**Data brief: surface energy, mean nearest-neighbour distance and work function of films that contain ruthenium**

The table lists the surface energy, mean nearest-neighbour distance and work function of 16 films that contain ruthenium, calculated with PBEsol in VASP.

| crystal | crystal structure | film | surface energy (J/m²) | mean nearest-neighbour distance (Å) | work function (eV) |
|---|---|---|---|---|---|
| TiRuO4(010) | Cmmm | 9.9 Å | 0.754 | 1.9000 | 5.507 |
| RuSb2(010) | Pnnm | 16.7 Å | 1.347 | 2.5905 | 4.698 |
| In3Ru(001) | P4_2/mnm | 10.8 Å | 1.488 | 2.6629 | 4.282 |
| IrRuSi4(11-20) | R-3m | 3.8 Å | 1.547 | 2.3476 | 4.813 |
| Ru2N(11-20) | R-3m | 4.1 Å | 2.078 | 1.8516 | 5.212 |
| TaAlNiRu(110) | P4mm | 8.4 Å | 2.155 | 2.5060 | 4.507 |
| RuAs2(100) | Pnnm | 10.9 Å | 2.299 | 2.3934 | 4.820 |
| NiRuSiGe(010) | Pmn2_1 | 5.5 Å | 2.453 | 2.3593 | 4.782 |
| HfRu(110) | CsCl type | 9.1 Å | 2.558 | 2.7012 | 4.486 |
| RuP2(100) | Pnnm | 5.1 Å | 2.678 | 2.2314 | 4.917 |
| AlRu(110) | CsCl type | 4.2 Å | 2.683 | 2.5626 | 4.806 |
| Co2Ru(0001) | CdI2 type | 18.3 Å | 2.697 | 2.4706 | 5.053 |
| ZrRu2(10-10) | P6_3/mmc | 13.3 Å | 2.754 | 2.6573 | 3.935 |
| RuMo(11-20) | WC type | 8.2 Å | 2.931 | 2.5671 | 4.247 |
| RhRu(11-20) | R-3m | 6.7 Å | 3.103 | 2.5454 | 4.479 |
| CoRu3(001) | C2/m | 13.7 Å | 3.280 | 2.5425 | 4.954 |

In general, the mean nearest-neighbour distance was smaller where the work function was larger. An exception appeared between CoRu3(001) and NiRuSiGe(010). The work function was 4.954 eV for CoRu3(001) and 4.782 eV for NiRuSiGe(010), but the mean nearest-neighbour distance was 2.5425 Å and 2.3593 Å, so the mean nearest-neighbour distance of CoRu3(001) was larger. Across the table, the work function ranged from 3.935 eV for ZrRu2(10-10) to 5.507 eV for TiRuO4(010).